# Calculated density, band gap and volume per atom for crystals that contain caesium

The table lists density, band gap and volume per atom for 10 crystals that contain caesium. All values were calculated with PW91 in GPAW 26.7.0.

\begin{tabular}{lrrrr}
\hline
crystal & structure & density (g/cm³) & band gap (eV) & volume per atom (Å³) \\
\hline
CsCl & rock salt & 3.19 & 4.905 & 43.87 \\
CsKCl2 & P4/mmm & 2.60 & 4.656 & 38.80 \\
CsAlO2 & Fd-3m & 4.59 & 4.275 & 17.34 \\
Cs4I3Br & Im-3m & 4.24 & 3.776 & 48.55 \\
CsCdF3 & cubic perovskite & 5.38 & 3.248 & 18.65 \\
CsH & CsCl type & 3.95 & 2.629 & 28.13 \\
Cs2GeCl6 & Fm-3m & 3.12 & 2.153 & 32.61 \\
CsCdBr3 & cubic perovskite & 4.58 & 0.661 & 35.14 \\
CsRb & P4/mmm & 1.77 & 0.000 & 102.28 \\
CsK3 & Fm-3m & 1.28 & 0.000 & 81.40 \\
\hline
\end{tabular}

Where the volume per atom is larger, the density is mostly lower. Exceptions exist. Take Cs4I3Br: its volume per atom, 48.55 Å³, is larger than that of Cs2GeCl6, 32.61 Å³. Yet its density, 4.24 g/cm³, is higher than that of Cs2GeCl6, 3.12 g/cm³. Larger volume per atom, yet higher density: this holds for Cs4I3Br compared with Cs2GeCl6 because its atoms are heavier, 124.0 u against 61.2 u. Density is mass per atom over volume per atom. Compare also CsCdBr3 and CsH. CsCdBr3 has the larger volume per atom: 35.14 Å³, while CsH has 28.13 Å³. Its density is nevertheless higher: 4.58 g/cm³, while CsH has 3.95 g/cm³. Mean atomic mass decides this case. It is 97.0 u for CsCdBr3 and 67.0 u for CsH. Density is that mass over the volume per atom, so CsCdBr3 is denser despite its larger volume per atom. The density of CsCdF3 is the highest here, at 5.38 g/cm³. That of CsK3 is the lowest, at 1.28 g/cm³.

PW91 usually gives band gaps below the measured values.